We calculated the band gaps of 11 crystals of space group Pmm2 with GLLB-SC, using GPAW 26.7.0, and collected the results in the table below. Before these calculations, all structures were relaxed with rev-vdW-DF2. The mean atomic mass column is derived from the formula alone and is not part of the computed results.

```
crystal,mean atomic mass (u),band gap (eV)
Pb4Se3S,137.2,0.9
W3MoSe4S4,91.0,1.0
W3MoTe6Se2,130.9,1.0
Ga2B2AsN3,34.8,2.3
Mo2Te3Se,108.9,1.0
W3MoS8,75.3,1.4
Pb4TeSe2S,143.3,0.6
GaB3PN3,21.9,2.7
WMo3Te8,124.4,1.2
W3MoTe8,139.0,1.1
W3MoSe8,106.6,1.4
```

Looking at the band gap, GaB3PN3 comes out on top with 2.7 eV, and Pb4TeSe2S comes last with 0.6 eV. On the whole, the band gap goes down as the mean atomic mass goes up: where the mean atomic mass is higher, the band gap is mostly smaller. The trend does not hold for WMo3Te8 and W3MoSe4S4. The mean atomic mass is 124.4 u for WMo3Te8 and 91.0 u for W3MoSe4S4, while the band gap is 1.2 eV for WMo3Te8, which is larger than the 1.0 eV of W3MoSe4S4. On average, the band gap is 1.0 eV for the 6 crystals that contain selenium and 1.7 eV for all others.